Below are 10 crystals that contain titanium with their c-axis Drude plasma energy and c-axis phonon-limited resistivity at 300 K. The values come from PBEsol calculations run in the unnamed code. The mean atomic mass is given for reference. It is derived from the formula, not computed.

```
crystal,c-axis Drude plasma energy (eV),mean atomic mass (u),c-axis phonon-limited resistivity at 300 K (μΩ cm)
ZrTiN2 (P-6m2),5.912,41.78,9.4
Ti2TaC3 (P-3m1),5.412,52.12,14.2
Ti2CuAg (P4/mmm),4.312,66.79,40.7
Ti2Pd (I4/mmm),4.004,67.38,18.0
TiTaGe2 (R-3m),3.942,93.52,56.0
Ti3AlCu2 (P4/mmm),3.438,49.61,43.6
TiCuAgRu (I-4m2),3.268,80.09,17.9
TiMoN2 (P-6m2),3.230,42.96,77.2
Ti2N (I4_1/amd),2.702,36.58,38.1
Ti3Zn2W (P4/mmm),2.373,76.37,82.4
```

The c-axis Drude plasma energy mostly runs against the c-axis phonon-limited resistivity at 300 K. A higher c-axis phonon-limited resistivity at 300 K usually comes with a lower c-axis Drude plasma energy. Not every crystal fits. Ti2CuAg has the higher c-axis phonon-limited resistivity at 300 K (40.7 μΩ cm, against 17.9 μΩ cm for TiCuAgRu) but the higher c-axis Drude plasma energy (4.312 eV, against 3.268 eV). The c-axis phonon-limited resistivity at 300 K is highest for Ti3Zn2W, at 82.4 μΩ cm, and lowest for ZrTiN2, at 9.4 μΩ cm.